## Computed elastic constant C13 and Debye temperature of crystals that contain mercury

For 10 crystals that contain mercury we calculated the elastic constant C13 and Debye temperature with r2SCAN in GPAW 26.7.0, and the table collects the results.

```
crystal             C13 (GPa)  elastic Debye temperature (K)
AlCuHg2Se4 (I-4)        50.90                          200.1
HgS (wurtzite)          42.87                          156.8
HgSe (P3_121)           10.45                          122.9
Zn2HgTe2Se (I-4m2)      41.32                          197.5
HgS (P3_221)            12.40                          142.7
HgSe (P3_221)           12.26                          129.1
HgTe (P3_121)            8.28                          111.6
GaAgHg2Te4 (I-4)        36.97                          156.5
HgSe (wurtzite)         35.31                          140.1
Hg2SeS (R3m)            39.18                          147.8
```

If you sort by elastic constant C13, the Debye temperature tends to climb along with it. It is a tendency, not a strict rule. One pair that breaks the pattern is HgS (wurtzite) and Zn2HgTe2Se. The elastic constant C13 of HgS (wurtzite) is 42.87 GPa and that of Zn2HgTe2Se is 41.32 GPa, yet the Debye temperature of HgS (wurtzite), 156.8 K, is lower than the 197.5 K of Zn2HgTe2Se. Of all the crystals here, AlCuHg2Se4 has the highest Debye temperature, at 200.1 K, and HgTe has the lowest, at 111.6 K.